Comparing crystals of four elements by minimum direct gap, effective hole mass and effective electron mass

For each of 14 crystals of four elements, the table gives the minimum direct gap, effective hole mass and effective electron mass, computed with rev-vdW-DF2 using the CP2K 2026.2 code. The crystal structures had already been relaxed with r2SCAN before these calculations were made.

```
crystal      structure  minimum direct gap (eV)  hole mass (mₑ)  electron mass (mₑ)
Mg4SiGeO8         P3m1                      4.0           2.776                0.40
CsLuBr2Cl2         R3m                      4.3           2.135                0.34
Zr2HfTiO8        I-42m                      3.6           1.602                2.93
CsLiSn4Cl10       I422                      3.0           1.573                0.61
Ba2ScNbO6       P4/mmm                      0.7           1.569                0.43
KLiSn4Cl10        I422                      3.0           1.258                0.59
Ba2ZrSnO6        Fm-3m                      4.1           1.173                0.45
NaLiSn4Cl10       I422                      2.9           1.151                0.58
MgSc4ZnO8        F-43m                      3.5           1.070                0.56
Sc3AlInN5          R3m                      1.6           0.601                0.47
Sc3Al2InN6          C2                      1.7           0.527                0.47
MgCd2HgS4        I-42m                      1.1           0.387                0.14
Sr2Ca2As2O        Cmm2                      1.3           0.338                0.27
BaTiAg2S4         I222                      0.3           0.285                0.50
```

No crystal in the table has an effective electron mass above that of Zr2HfTiO8, which comes to 2.93 mₑ, and none falls below that of MgCd2HgS4, at 0.14 mₑ. Plotting the effective electron mass against the effective hole mass for these crystals would give a scatter with no clear trend. Zr2HfTiO8 (1.602 mₑ) and CsLiSn4Cl10 (1.573 mₑ) are a near match in effective hole mass. In effective electron mass, however, they stand well apart, at 2.93 mₑ and 0.61 mₑ.